### Computed effective electron mass and band gap for crystals of space group R3m

For 13 crystals of space group R3m, the table gives the effective electron mass and band gap as obtained from revTPSS calculations carried out with VASP. The crystal structures used here had been relaxed beforehand with PBEsol.

```
crystal      electron mass (mₑ)  band gap (eV)
HgPbTeSe                   0.08          0.345
Mg3HgTe3Se                 0.12          1.020
BaSnPCl                    0.49          1.081
Si7Ge                      0.26          0.483
Mg3Zn2Se2S3                0.18          2.265
Al3Ga2AsP4                 0.33          1.358
Al5Sb2As2P                 0.33          0.624
SrMgSO                     0.31          2.372
CaMgSO                     0.34          2.215
HgPb3Te3Se                 0.46          0.657
Hf2Si3C5                   0.69          1.052
BaMgSO                     0.31          2.639
Y2GaInN4                   0.33          1.075
```

Of the crystals listed, Hf2Si3C5 has the largest effective electron mass, 0.69 mₑ, and HgPbTeSe the smallest, 0.08 mₑ. No clear trend links the effective electron mass to the band gap among the entries listed. The mean effective electron mass is 0.21 mₑ for the 4 crystals that contain selenium and 0.38 mₑ for all other crystals in the table.